Calculated substitution energy, distance to the site's neighbours and maximum gap near the Fermi level of point defects in crystals that contain gallium

This table reports calculated substitution energy, distance to the site's neighbours and maximum gap near the Fermi level for 15 point defects in crystals that contain gallium. The calculations were made with r2SCAN in the unnamed code.

| crystal | crystal structure | defect | substitution energy (eV) | mean distance to neighbours (Å) | max. gap near the Fermi level (eV) |
|---|---|---|---|---|---|
| Ga2Se3 | I4_1md | Sb-doped, cell of 40 atoms | 2.1 | 2.6270 | 1.450 |
| Ga2Te3 | I4_1md | Si-doped, cell of 30 atoms | 1.8 | 2.6087 | 0.782 |
| AlGa3In2As6 | P3m1 | Mg-doped, cell of 48 atoms | 0.5 | 2.5610 | 0.353 |
| GaP | zinc blende | Sb-doped, cell of 54 atoms | 1.2 | 2.5438 | 1.729 |
| ZnAlGaSe4 | I-4 | Ge-doped, cell of 35 atoms | 2.0 | 2.5419 | 1.339 |
| MnGa2Se4 | I-4 | Cr-doped, cell of 35 atoms | 1.1 | 2.5186 | 0.599 |
| Mg2GaCuSe4 | I-42m | S-doped, cell of 40 atoms | -0.3 | 2.3883 | 1.458 |
| ScAl2GaN4 | Pm | Cd-doped, cell of 32 atoms | 4.1 | 2.1795 | 3.176 |
| InGaZnO4 | R3m | Cd-doped, cell of 28 atoms | 4.1 | 2.1315 | 1.452 |
| ScGa2N3 | P6_3mc | C-doped, cell of 48 atoms | 3.4 | 2.0589 | 1.227 |
| GaInO3 | Cm | F-doped, cell of 30 atoms | 0.2 | 2.0345 | 1.702 |
| GaN | wurtzite | Fe-doped, cell of 48 atoms | 1.6 | 1.9672 | 1.940 |
| AlGa2N3 | R3 | Ge-doped, cell of 48 atoms | 3.1 | 1.9096 | 2.930 |
| Al3GaO6 | R3 | Si-doped, cell of 40 atoms | 2.3 | 1.8396 | 5.525 |
| GaBO3 | R-3c | Zn-doped, cell of 40 atoms | 6.5 | 1.7753 | 4.060 |

The maximum gap near the Fermi level ranges from 0.353 eV for Mg-doped AlGa3In2As6 to 5.525 eV for Si-doped Al3GaO6. As a tendency, the distance to the site's neighbours and the maximum gap near the Fermi level run in opposite directions: the crystals whose distance to the site's neighbours is larger mostly have a maximum gap near the Fermi level that is smaller.

Sb-doped GaP does not fit this tendency: its distance to the site's neighbours is larger than that of C-doped ScGa2N3 (2.5438 Å against 2.0589 Å), yet its maximum gap near the Fermi level is larger (1.729 eV against 1.227 eV). Of the crystals in the table, 4 contain oxygen. Their mean maximum gap near the Fermi level is 3.185 eV, compared with 1.544 eV for the remaining ones.

The energies listed are those of neutral defects, where atoms are exchanged with the pure elements.